Band gap, density and mean nearest-neighbour distance of crystals that contain titanium

Unnamed-code calculations with LDA+U supplied the band gap, density and mean nearest-neighbour distance of the 7 crystals that contain titanium tabulated below.

| crystal | structure | band gap (eV) | density (g/cm³) | mean nearest-neighbour distance (Å) |
|---|---|---|---|---|
| ZrTiO4 | P-4m2 | 2.7 | 5.57 | 1.9836 |
| MgTiO3 | cubic perovskite | 1.6 | 3.69 | 2.0469 |
| SrMgTi2O6 | Fm-3m | 2.0 | 4.51 | 2.0707 |
| Sr2TiO4 | I4/mmm | 2.4 | 5.23 | 2.0754 |
| HfTiPb2O6 | P4/mmm | 2.3 | 9.63 | 2.1306 |
| Ti3SbO2 | P-3m1 | 0.0 | 6.61 | 2.2400 |
| TiSe2 | P4_2/mnm | 0.0 | 5.16 | 2.4803 |

The band gap and the mean nearest-neighbour distance mostly move in opposite directions in this table. Sr2TiO4 runs against this tendency: its band gap of 2.4 eV is larger than that of MgTiO3 (1.6 eV), yet its mean nearest-neighbour distance, 2.0754 Å, is larger than the 2.0469 Å of MgTiO3.